The table below lists the lattice parameter a and Debye temperature of 11 crystals of the CsCl type. All values were calculated with r2SCAN in VASP.

| crystal | a (Å) | elastic Debye temperature (K) |
|---|---|---|
| CoSi | 2.76 | 539.8 |
| AlNi | 2.86 | 545.4 |
| AlRu | 2.98 | 538.7 |
| VMo | 3.06 | 381.3 |
| TiRu | 3.07 | 507.5 |
| HfCu | 3.21 | 167.8 |
| ScCu | 3.24 | 367.7 |
| LuRu | 3.32 | 269.3 |
| YHg | 3.71 | 206.8 |
| CaIn | 3.84 | 250.0 |
| SnTe | 3.89 | 126.0 |

The lattice parameter a and the Debye temperature mostly move in opposite directions. A crystal with a larger lattice parameter a usually has a lower Debye temperature. Comparing LuRu with HfCu shows an exception. The lattice parameter a of LuRu is larger (3.32 Å against 3.21 Å), while its Debye temperature is higher (269.3 K against 167.8 K). Two crystals with nearly equal lattice parameter a are HfCu (3.21 Å) and ScCu (3.24 Å). Their Debye temperature still differs clearly: 167.8 K for HfCu, 367.7 K for ScCu.